Calculations with HISS in the unnamed code were carried out for 13 crystals of four elements, and the resulting minimum direct gaps are collected below. Relaxation of the structures had been carried out beforehand with r2SCAN. Mean atomic masses were determined from the formulae and are not outputs of the calculations.

\begin{tabular}{lrrr}
\hline
crystal & structure & mean atomic mass (u) & minimum direct gap (eV) \\
\hline
MgZrTiO5 & Cmc2\_1 & 30.42 & 5.92 \\
CuBC4N4 & P-43m & 17.84 & 5.64 \\
BeAl2SiN4 & I-42m & 18.39 & 5.45 \\
LaYV2O8 & I-4 & 38.14 & 5.25 \\
LiTa2AgO6 & R3 & 57.27 & 4.66 \\
Mg2InAgS4 & I-42m & 49.94 & 3.33 \\
YSc2In2N5 & C2/m & 47.85 & 3.17 \\
B3SbAsP & P3m1 & 43.35 & 2.59 \\
Y2CuPSe2 & I-4m2 & 71.71 & 2.49 \\
LuAl2InO6 & P4/mmm & 43.97 & 1.85 \\
LiTa2AgSe6 & R3 & 95.05 & 1.62 \\
In2CuPSe2 & I-4m2 & 80.35 & 1.20 \\
Al3InBAs5 & R3m & 58.12 & 0.52 \\
\hline
\end{tabular}

At the ends of the range of the minimum direct gap stand MgZrTiO5 (5.92 eV) and Al3InBAs5 (0.52 eV). Crystals with a larger minimum direct gap tend to have a lower mean atomic mass, though not without exceptions. One departure from this is found for LiTa2AgO6 compared with B3SbAsP. The minimum direct gap is larger for LiTa2AgO6 (4.66 eV against 2.59 eV), but the mean atomic mass is higher (57.27 u against 43.35 u).